Calculated minimum direct gap and surface energy of films that contain arsenic

For 6 films that contain arsenic, the minimum direct gap and surface energy come from calculations with PBE in Quantum ESPRESSO. The table collects them.

```
crystal               crystal structure    film  minimum direct gap (eV)  surface energy (J/m²)
Al2Ga2AsP3(11-20)                   R3m   3.9 Å                    2.099                    0.6
In5AsP4(100)                      I-4m2   8.5 Å                    1.065                    0.5
AlGa2InAs4(11-20)                   R3m   8.3 Å                    1.147                    0.5
Al3Ga3Sb3As2P(10-10)               P31m  18.8 Å                    0.806                    0.4
AlGaSbAs(010)                        Cm   4.2 Å                    1.646                    0.4
AlGa2In3As3P3(10-10)               P31m  18.5 Å                    0.677                    0.3
```

As a tendency, the minimum direct gap is larger in crystals whose surface energy is higher. An exception to the trend: In5AsP4(100) has a higher surface energy than AlGaSbAs(010) (0.5 J/m² against 0.4 J/m²), but a smaller minimum direct gap (1.065 eV against 1.646 eV). The surface energy ranges from 0.3 J/m² for AlGa2In3As3P3(10-10) to 0.6 J/m² for Al2Ga2AsP3(11-20).